I ran LDA calculations in SIESTA on 11 sheets that contain tellurium to get their layer spacing and mean nearest-neighbour distance. The table gives the results.

| crystal | form | layer spacing (Å) | mean nearest-neighbour distance (Å) |
|---|---|---|---|
| CoTe2 | parallel, Te over a deeper Te | 5.4767 | 2.5133 |
| ZrHfTeSe3 | 2 layers | 6.1791 | 2.6764 |
| ZrTiTe2Se2 | 2 layers | 6.2419 | 2.6354 |
| MoTeS | parallel, Te over Mo | 6.4592 | 2.5103 |
| MoTeSe | 4 layers | 6.6182 | 2.5939 |
| CdPbTe2 | 2 layers | 8.1734 | 2.8450 |
| Sb2TeSeS | 2 layers | 9.3214 | 2.8560 |
| Sb2TeSe2 | 2 layers | 9.5425 | 2.9134 |
| BiSbTe3 | 2 layers | 10.0707 | 3.0510 |
| NaSbTeSe | 2 layers | 12.4080 | 2.7780 |
| GeBi2Te4 | 2 layers | 13.6907 | 3.0107 |

Where the layer spacing is larger, the mean nearest-neighbour distance tends to be larger too, with some exceptions. MoTeS does not fit this: its layer spacing is larger than that of ZrHfTeSe3 (6.4592 Å against 6.1791 Å), yet its mean nearest-neighbour distance is smaller (2.5103 Å against 2.6764 Å). I see the same kind of exception for NaSbTeSe and Sb2TeSeS. With 12.4080 Å, NaSbTeSe has a larger layer spacing than Sb2TeSeS with 9.3214 Å, but its mean nearest-neighbour distance of 2.7780 Å is smaller than the 2.8560 Å of Sb2TeSeS. In this set the layer spacing is smallest for CoTe2 (5.4767 Å) and largest for GeBi2Te4 (13.6907 Å). I get a mean layer spacing of 10.3357 Å for the 4 crystals that contain antimony and 7.5485 Å for the remaining ones.